### Band gaps of crystals that contain nitrogen

The band gaps given here for 8 crystals that contain nitrogen were obtained by calculation, with LDA as the method and GPAW as the code. Before these calculations, the crystal structures had been relaxed with a different method, r2SCAN. No calculation is needed for the mean atomic mass, since it follows from the formula alone.

```
crystal     structure  band gap (eV)  mean atomic mass (u)
AlBN2          Pmn2_1            4.2                    16
AlB3P2N2           Cm            0.8                    19
ScAlN2           R-3m            0.6                    25
YAl2GaN4         C2/m            1.7                    34
AlInAsN          P3m1            0.0                    58
TaCuN2           R-3m            0.3                    68
In2PN           P-3m1            0.0                    69
Hf3Nb4C3N4         Cm            0.0                    71
```

Across the table, crystals with a larger band gap mostly have a lower mean atomic mass, although the link is not strict. Not every pair fits the tendency. The band gap of YAl2GaN4 (1.7 eV) is larger than that of AlB3P2N2 (0.8 eV), but the mean atomic mass of YAl2GaN4, 34 u, is higher than the 19 u found for AlB3P2N2. A mean band gap of 1.5 eV is found for the 5 crystals that contain aluminium, and one of 0.1 eV for the remaining crystals.

Calculations with LDA usually give band gaps that are smaller than the measured ones.